Linear thermal expansion coefficient at 300 K and heat capacity at 300 K in crystals of space group Im-3m

The table below lists the linear thermal expansion coefficient at 300 K and heat capacity at 300 K of 9 crystals of space group Im-3m, all of which I calculated with PBEsol in VASP.

```
crystal   linear thermal expansion at 300 K (×10⁻⁶/K)  isobaric heat capacity at 300 K (J/(K·mol of atoms))
Ti4FeRe3                                         6.41                                                 23.50
Ti4Be3Ru                                         8.00                                                 21.24
Al4Co3Os                                         8.35                                                 22.19
Al4Ni3Os                                         9.99                                                 22.82
Sc4Cu3Ru                                        12.22                                                 24.58
Mg4AuRh3                                        12.56                                                 23.52
Y4Cd3Hg                                         12.93                                                 25.59
LiSc3Pd4                                        14.54                                                 24.47
Mg4Ag3Au                                        20.20                                                 24.72
```

Where one crystal has a higher heat capacity at 300 K than another, its linear thermal expansion coefficient at 300 K is usually larger too. The tendency does not hold for Ti4FeRe3 and Al4Co3Os: with 23.50 J/(K·mol of atoms) the heat capacity at 300 K of Ti4FeRe3 is higher than the 22.19 J/(K·mol of atoms) of Al4Co3Os, while the linear thermal expansion coefficient at 300 K of Ti4FeRe3, 6.41 ×10⁻⁶/K, is smaller than that of Al4Co3Os, 8.35 ×10⁻⁶/K. With heat capacities at 300 K of 24.58 J/(K·mol of atoms) and 24.72 J/(K·mol of atoms), Sc4Cu3Ru and Mg4Ag3Au are almost alike in this respect. Their linear thermal expansion coefficients at 300 K, 12.22 ×10⁻⁶/K and 20.20 ×10⁻⁶/K, are not.